## Lattice parameter b, lattice parameter a and density for crystals of space group I2_12_12_1

For 10 crystals of space group I2_12_12_1, the table shows lattice parameter b, lattice parameter a and density. These are results of Stillinger-Weber calculations run in LAMMPS 22 Jul 2025. The column of mean atomic mass needs no calculation, only the formula.

| crystal | b (Å) | a (Å) | mean atomic mass (u) | density (g/cm³) |
|---|---|---|---|---|
| Zn2SeS | 5.5828 | 5.5544 | 60.45 | 4.673 |
| ZnCdSeS | 5.7194 | 5.7277 | 72.21 | 5.061 |
| Cd2SeS | 5.9494 | 5.9432 | 83.96 | 5.316 |
| ZnCdTeSe | 6.1060 | 6.0700 | 96.09 | 5.695 |
| Zn2HgS3 | 6.5183 | 4.0322 | 71.25 | 5.824 |
| Zn2HgSe3 | 6.9290 | 4.1952 | 94.71 | 6.798 |
| Zn2CdSe3 | 6.9690 | 4.1405 | 80.01 | 5.716 |
| ZnCd2Se3 | 7.3296 | 4.1663 | 87.85 | 5.846 |
| Zn2HgTe3 | 7.4163 | 4.4777 | 119.02 | 6.944 |
| ZnHg2Te3 | 7.8674 | 4.4297 | 141.56 | 7.848 |

The tendency is for the density to be higher in crystals whose lattice parameter b is larger. Zn2CdSe3 goes against this. Its lattice parameter b is larger than that of Zn2HgS3 (6.9690 Å against 6.5183 Å), yet its density is lower (5.716 g/cm³ against 5.824 g/cm³). The density ranges from 4.673 g/cm³ for Zn2SeS to 7.848 g/cm³ for ZnHg2Te3. Taking the 4 crystals that contain mercury, the density averages 6.854 g/cm³, against 5.385 g/cm³ for the remainder.